## Crystals that contain hafnium: Debye temperature and Young's modulus

Below, 7 crystals that contain hafnium are compared by their Debye temperature and Young's modulus. Every entry is a calculated result, obtained with MACE-MPA-0 in MACE.

| crystal | structure | elastic Debye temperature (K) | Young's modulus (GPa) |
|---|---|---|---|
| Zr4HfSe10 | R-3m | 295.05 | 106.6 |
| Li4ZrHfO6 | C2 | 533.28 | 162.0 |
| Zr3HfCr2N6 | P-62m | 502.03 | 234.2 |
| HfSnO4 | Cmmm | 488.49 | 238.8 |
| ZrHfTi2Mo2N6 | Pm | 522.66 | 261.4 |
| Hf5C4N | R-3m | 557.42 | 477.4 |
| HfTaNbC3 | I4mm | 623.13 | 523.3 |

The table shows a tendency for the Young's modulus to grow as the Debye temperature grows. The tendency does not hold for Li4ZrHfO6 and HfSnO4. Of the two, Li4ZrHfO6 has the higher Debye temperature, at 533.28 K compared with 488.49 K. Its Young's modulus, however, is lower: 162.0 GPa compared with 238.8 GPa. The Debye temperature ranges from 295.05 K for Zr4HfSe10 to 623.13 K for HfTaNbC3. The calculations leave open whether all of these crystals can be made. Some exist only on paper.